For 7 crystals of space group I-4 that contain oxygen, the band gap, density and lattice parameter a were calculated with WC, using GPAW, and are given in the following table. The mean atomic mass is determined by the formula alone and requires no calculation.

```json
[
  {"crystal": "SnSiO4", "band gap (eV)": 3.35, "density (g/cm³)": 3.3, "mean atomic mass (u)": 35.1, "a (Å)": 5.27},
  {"crystal": "BSbO4", "band gap (eV)": 2.86, "density (g/cm³)": 4.1, "mean atomic mass (u)": 32.8, "a (Å)": 4.78},
  {"crystal": "GaPO4", "band gap (eV)": 4.53, "density (g/cm³)": 3.0, "mean atomic mass (u)": 27.4, "a (Å)": 4.95},
  {"crystal": "BAsO4", "band gap (eV)": 4.43, "density (g/cm³)": 3.6, "mean atomic mass (u)": 25.0, "a (Å)": 4.53},
  {"crystal": "AlPO4", "band gap (eV)": 5.83, "density (g/cm³)": 2.1, "mean atomic mass (u)": 20.3, "a (Å)": 5.06},
  {"crystal": "BPO4", "band gap (eV)": 7.34, "density (g/cm³)": 2.7, "mean atomic mass (u)": 17.6, "a (Å)": 4.39},
  {"crystal": "BNO4", "band gap (eV)": 6.52, "density (g/cm³)": 3.1, "mean atomic mass (u)": 14.8, "a (Å)": 4.01}
]
```

Crystals with a higher mean atomic mass tend to have a larger lattice parameter a as well. The tendency does not hold for BSbO4 and AlPO4. With a mean atomic mass of 32.8 u, BSbO4 exceeds AlPO4 (20.3 u), but the lattice parameter a of BSbO4, 4.78 Å, is smaller than that of AlPO4, 5.06 Å. Of all crystals listed, SnSiO4 has the largest lattice parameter a (5.27 Å) and BNO4 the smallest (4.01 Å). In the series BNO4 4.01 Å, BPO4 4.39 Å, BAsO4 4.53 Å, BSbO4 4.78 Å, a single element is replaced by the next one down its group, and the lattice parameter a rises at each step.